## Crystals of space group P-6m2 that contain nitrogen compared by mean nearest-neighbour distance, elastic constant C13 and maximum zone-centre phonon frequency without LO shift

This table covers 7 crystals of space group P-6m2 that contain nitrogen. Their mean nearest-neighbour distance, elastic constant C13 and maximum zone-centre phonon frequency without LO shift were calculated in MACE at the MACE-MPA-0 level. The mean atomic mass column is taken from the formulas rather than computed.

```
crystal    mean nearest-neighbour distance (Å)  C13 (GPa)  mean atomic mass (u)  max. phonon at Γ, no LO shift (cm⁻¹)
VMo2N3                                   2.136     243.17                 47.48                                   633
ZrVN2                                    2.152     126.30                 42.55                                   552
Nb4CrN5                                  2.200     178.05                 49.37                                   570
Ta2NbN3                                  2.215     233.89                 82.80                                   549
Zr2HfNbN4                                2.255     173.63                 63.73                                   616
Ti4AlInN2                                2.294      79.78                 45.16                                   513
ScHf4AlN2                                2.449      72.70                101.74                                   420
```

Of all entries, VMo2N3 has the highest elastic constant C13, at 243.17 GPa, and ScHf4AlN2 the lowest, at 72.70 GPa. Broadly, a higher maximum zone-centre phonon frequency without LO shift goes with a higher elastic constant C13 in this set. Compare Zr2HfNbN4 and Ta2NbN3: Zr2HfNbN4 has the higher maximum zone-centre phonon frequency without LO shift, 616 cm⁻¹ against 549 cm⁻¹, yet its elastic constant C13 of 173.63 GPa is lower than the 233.89 GPa found for Ta2NbN3. Taken as a group, the 3 crystals that contain niobium have a mean elastic constant C13 of 195.19 GPa, while the others have one of 130.49 GPa.